Calculated values of work function, surface energy and band gap follow for 13 films that contain hydrogen. Method: PBE. Program: GPAW.

```
crystal	crystal structure	film	work function (eV)	surface energy (J/m²)	band gap (eV)
LiAgH3(11-20)	R3c	10.0 Å	4.35	0.229	0.000
FeHSe2(010)	Pnnm	5.9 Å	4.76	0.250	0.000
Sr2CoH6(111)	Fm-3m	12.9 Å	1.27	0.492	0.000
Li4RhH4(001)	I4/m	8.0 Å	3.05	0.610	0.000
NiH(001)	rock salt	7.4 Å	4.85	1.220	0.000
LuH2(110)	fluorite	10.6 Å	1.99	1.226	0.000
TiH2(101)	I4/mmm	10.2 Å	4.13	1.276	0.000
ZrTiFe2H2(010)	Amm2	6.0 Å	3.49	1.527	0.000
HfTiH4(11-20)	R-3m	4.9 Å	3.16	1.569	0.000
ZrCoH3(100)	Cmcm	5.3 Å	3.63	1.840	0.000
Ni2H(11-20)	R-3m	5.1 Å	4.60	1.997	0.000
TiMoHN(11-20)	R3m	4.4 Å	3.40	2.228	0.000
VMoH(010)	Cm	4.7 Å	3.91	2.635	0.000
```

Knowing the work function of a crystal in this table says little about its surface energy. FeHSe2(010) and NiH(001) have nearly the same work function (4.76 eV and 4.85 eV) but clearly different surface energy: 0.250 J/m² against 1.220 J/m².